# Crystals of space group Pmn2_1 compared by volume per atom, maximum atomic spin moment and formation energy

We calculated the volume per atom, maximum atomic spin moment and formation energy of 12 crystals of space group Pmn2_1 with PBE, using VASP, and list them in the table.

| crystal | volume per atom (Å³) | max. spin moment of an atom (μB) | formation energy (eV/atom) |
|---|---|---|---|
| Rb7MnP4 | 34.75 | 2.1 | -0.21 |
| Rb7CrP4 | 35.28 | 1.1 | -0.22 |
| K7MnAs4 | 33.12 | 2.5 | -0.32 |
| Na7CrP4 | 21.72 | 1.3 | -0.34 |
| HfCo4As2 | 13.16 | 0.9 | -0.39 |
| YFe4Si2 | 13.54 | 1.8 | -0.47 |
| MgMnTe2 | 33.26 | 4.3 | -0.48 |
| Ca2Fe7P4 | 13.94 | 2.2 | -0.58 |
| CrCoP | 11.21 | 1.9 | -0.59 |
| Ca2CoNi6P4 | 13.37 | 0.0 | -0.74 |
| VWO4 | 10.82 | 1.5 | -2.15 |
| TiTaO4 | 11.47 | 0.4 | -2.86 |

Of the crystals in the table, Rb7CrP4 has the largest volume per atom, at 35.28 Å³, while VWO4 has the smallest, at 10.82 Å³. The formation energy and the volume per atom largely go together: a higher formation energy usually comes with a larger volume per atom. One exception is HfCo4As2, which has a higher formation energy than Ca2Fe7P4 (-0.39 eV/atom against -0.58 eV/atom) but a smaller volume per atom (13.16 Å³ against 13.94 Å³). Averaged over the 3 crystals that contain manganese, the volume per atom comes to 33.71 Å³. For the remaining crystals the mean is 16.06 Å³.